# Crystals of space group R3: bulk modulus, Young's modulus and volume per atom

The table lists 15 crystals of space group R3. For each, it gives the bulk modulus, Young's modulus and volume per atom. All values were calculated with SevenNet-0 in SevenNet 0.13.0.

| crystal | bulk modulus (GPa) | Young's modulus (GPa) | volume per atom (Å³) |
|---|---|---|---|
| Pd4Se5S3 | 78.32 | 19.64 | 19.138 |
| Ba3Mg2HgB3O9F3 | 70.26 | 52.06 | 14.700 |
| TiNi8Si6Ge | 171.77 | 69.06 | 11.844 |
| Al6AsP5 | 85.71 | 88.82 | 21.262 |
| ZnCdGeSnO6 | 88.97 | 100.55 | 12.738 |
| Mg2Zn3CdO6 | 118.32 | 102.15 | 13.029 |
| CdCoSn2O6 | 138.39 | 107.74 | 12.620 |
| Ti2AlBiO6 | 148.17 | 128.36 | 11.338 |
| Ti2ZnNiO6 | 156.55 | 141.89 | 10.519 |
| ScIn3O6 | 155.60 | 151.04 | 12.974 |
| Y3GaO6 | 140.85 | 151.17 | 13.560 |
| Y3AlO6 | 140.80 | 168.65 | 13.057 |
| ScGa3O6 | 190.42 | 193.14 | 10.527 |
| MgHfCdGeO6 | 169.50 | 205.38 | 11.392 |
| ScAl3O6 | 203.19 | 272.46 | 9.451 |

ScAl3O6 has the highest Young's modulus in the table, at 272.46 GPa. Pd4Se5S3 has the lowest, at 19.64 GPa. Compare the bulk modulus with the Young's modulus. Crystals with a higher bulk modulus mostly have a higher Young's modulus too. This is a tendency, not a rule. Not every pair fits. TiNi8Si6Ge has the higher bulk modulus, 171.77 GPa compared with 140.80 GPa for Y3AlO6. Its Young's modulus, 69.06 GPa, is lower than the 168.65 GPa of Y3AlO6. The bulk modulus of TiNi8Si6Ge is 171.77 GPa. The bulk modulus of MgHfCdGeO6 is 169.50 GPa, nearly the same. The Young's modulus is 69.06 GPa for TiNi8Si6Ge and 205.38 GPa for MgHfCdGeO6. One element moves down its group in ScAl3O6 272.46 GPa, ScGa3O6 193.14 GPa, ScIn3O6 151.04 GPa. Each step lowers the Young's modulus.